**Crystals of three elements: density and volume per atom**

We run r2SCANh calculations in VASP 6.6.1 on 8 crystals of three elements and collect their density and volume per atom in the table below. We work out the mean atomic mass from the formula, so it isn't a result of the calculations.

```json
[
  {"crystal": "Mg3BeTe4", "structure": "P-43m", "mean atomic mass (u)": 74.0, "density (g/cm³)": 4.0, "volume per atom (Å³)": 30.5},
  {"crystal": "Mg3ZnTe4", "structure": "P-43m", "mean atomic mass (u)": 81.1, "density (g/cm³)": 4.2, "volume per atom (Å³)": 32.3},
  {"crystal": "CaSnSe2", "structure": "P4/mmm", "mean atomic mass (u)": 79.2, "density (g/cm³)": 4.9, "volume per atom (Å³)": 26.8},
  {"crystal": "TiZnO3", "structure": "R-3", "mean atomic mass (u)": 32.2, "density (g/cm³)": 5.2, "volume per atom (Å³)": 10.3},
  {"crystal": "CeSnO4", "structure": "P4/mmm", "mean atomic mass (u)": 53.8, "density (g/cm³)": 7.4, "volume per atom (Å³)": 12.1},
  {"crystal": "NbRuP", "structure": "half-Heusler", "mean atomic mass (u)": 75.0, "density (g/cm³)": 7.7, "volume per atom (Å³)": 16.3},
  {"crystal": "HfZnO3", "structure": "R-3", "mean atomic mass (u)": 58.4, "density (g/cm³)": 8.5, "volume per atom (Å³)": 11.4},
  {"crystal": "NbRuBi", "structure": "half-Heusler", "mean atomic mass (u)": 134.3, "density (g/cm³)": 10.9, "volume per atom (Å³)": 20.4}
]
```

The table shows a clear tendency. Crystals whose mean atomic mass is higher mostly have a volume per atom that is larger too. Not every pair follows it. NbRuBi has a mean atomic mass of 134.3 u and Mg3BeTe4 one of 74.0 u, but the volume per atom of NbRuBi is 20.4 Å³, which is smaller than the 30.5 Å³ of Mg3BeTe4.